Lattice parameter a, longitudinal speed of sound and shear modulus of crystals of space group Pnnm

GPAW calculations at the PBEsol level supplied the lattice parameter a, longitudinal speed of sound and shear modulus of the 13 crystals of space group Pnnm collected here.

```
crystal   a (Å)  longitudinal speed of sound (km/s)  shear modulus (GPa)
LiAuS2   6.1608                               3.121                10.58
PtGe2    5.7797                               4.402                57.39
RuAs2    5.4325                               6.201               114.83
OsAs2    5.4247                               5.646               128.68
FeAs2    5.2594                               6.483               123.01
RuP2     5.1098                               7.996               146.61
OsP2     5.0983                               6.838               164.83
FeP2     4.9361                               8.937               164.40
RuSe2    4.8438                               5.787                88.49
OsSe2    4.8352                               5.268                99.10
FeSe2    4.7311                               6.101               102.65
InSe     4.4506                               3.052                19.60
InS      4.3701                               3.418                20.85
```

As a rule, though not without exceptions, the longitudinal speed of sound is higher where the shear modulus is higher. OsAs2 and RuAs2 do not fit the pattern. The shear modulus of OsAs2, 128.68 GPa, is higher than that of RuAs2, 114.83 GPa, but its longitudinal speed of sound is lower: 5.646 km/s versus 6.201 km/s.